# Results for crystals of space group Pbam that contain cadmium: formation energy and lattice parameter a

For 10 crystals of space group Pbam that contain cadmium, the formation energy and lattice parameter a were calculated with PBE, using VASP, and are collected in the following table. The mean atomic mass in the table was not calculated but follows from the formula of each crystal.

| crystal | mean atomic mass (u) | formation energy (eV/atom) | a (Å) |
|---|---|---|---|
| HfCd2O4 | 66.76 | −2.072 | 5.570 |
| Cd2SiO4 | 45.27 | −1.626 | 5.490 |
| Cd2SnO4 | 58.22 | −1.320 | 5.661 |
| Lu5Cd4Ni2 | 131.08 | −0.401 | 7.833 |
| Dy5Cd4Ni2 | 125.41 | −0.400 | 7.882 |
| Pr3Tm2Cd4Ni2 | 120.69 | −0.358 | 7.950 |
| Dy2CdCo2 | 111.06 | −0.210 | 7.102 |
| Ho3Tm2Cd4Fe2 | 126.73 | −0.163 | 7.760 |
| Sc5Mn2Cd4 | 71.30 | −0.123 | 7.695 |
| La2CdFe2 | 100.38 | −0.004 | 7.455 |

A tendency can be seen for the mean atomic mass to be higher where the lattice parameter a is larger. Against this tendency, Pr3Tm2Cd4Ni2 has a larger lattice parameter a than Lu5Cd4Ni2 (7.950 Å against 7.833 Å) and still a lower mean atomic mass (120.69 u against 131.08 u). Another case of this kind is given by Sc5Mn2Cd4 and Dy2CdCo2. The lattice parameter a of Sc5Mn2Cd4 is larger, at 7.695 Å against 7.102 Å, but the mean atomic mass of Sc5Mn2Cd4 is lower, with 71.30 u compared with 111.06 u for Dy2CdCo2. A mean lattice parameter a of 5.574 Å is found for the 3 crystals that contain oxygen, compared with 7.668 Å for the rest. Although their lattice parameters a are nearly the same, 7.760 Å for Ho3Tm2Cd4Fe2 and 7.695 Å for Sc5Mn2Cd4, the two differ clearly in mean atomic mass: 126.73 u for Ho3Tm2Cd4Fe2, 71.30 u for Sc5Mn2Cd4. The lattice parameter a is largest for Pr3Tm2Cd4Ni2 (7.950 Å) and smallest for Cd2SiO4 (5.490 Å).